The values of maximum atomic spin moment and band gap in the table come from r2SCAN calculations in VASP 6.6.1 on 11 crystals of space group R3 that contain oxygen. The crystal structures stem from an earlier PBE relaxation.

```json
[
  {"crystal": "TiFe3O6", "max. spin moment of an atom (μB)": 3.945, "band gap (eV)": 0.00},
  {"crystal": "Mn2InBiO6", "max. spin moment of an atom (μB)": 4.077, "band gap (eV)": 0.00},
  {"crystal": "AlFeBi2O6", "max. spin moment of an atom (μB)": 4.095, "band gap (eV)": 1.74},
  {"crystal": "TiGa3O6", "max. spin moment of an atom (μB)": 0.852, "band gap (eV)": 0.00},
  {"crystal": "TiAl2BiO6", "max. spin moment of an atom (μB)": 0.867, "band gap (eV)": 0.00},
  {"crystal": "Cr2InBiO6", "max. spin moment of an atom (μB)": 2.909, "band gap (eV)": 1.47},
  {"crystal": "Mn2BiSbO6", "max. spin moment of an atom (μB)": 3.884, "band gap (eV)": 0.00},
  {"crystal": "TiMn2SnO6", "max. spin moment of an atom (μB)": 4.474, "band gap (eV)": 1.27},
  {"crystal": "CrFe3O6", "max. spin moment of an atom (μB)": 4.042, "band gap (eV)": 0.55},
  {"crystal": "HfMn2SnO6", "max. spin moment of an atom (μB)": 4.497, "band gap (eV)": 1.88},
  {"crystal": "ZrMn2SnO6", "max. spin moment of an atom (μB)": 4.488, "band gap (eV)": 1.96}
]
```

A larger band gap tends to go with a larger maximum atomic spin moment in this set. Cr2InBiO6 and Mn2InBiO6 run against this tendency: Cr2InBiO6 has the larger band gap of the two (1.47 eV against 0.00 eV), yet its maximum atomic spin moment, 2.909 μB, is smaller than that of Mn2InBiO6, 4.077 μB.

The series TiMn2SnO6 4.474 μB, ZrMn2SnO6 4.488 μB, HfMn2SnO6 4.497 μB shows a steady rise in the maximum atomic spin moment as the element changes down its group. The maximum atomic spin moment reaches its maximum for HfMn2SnO6 (4.497 μB) and its minimum for TiGa3O6 (0.852 μB). Splitting the table, we find a mean maximum atomic spin moment of 4.284 μB for the 5 crystals that contain manganese and of 2.785 μB for all others.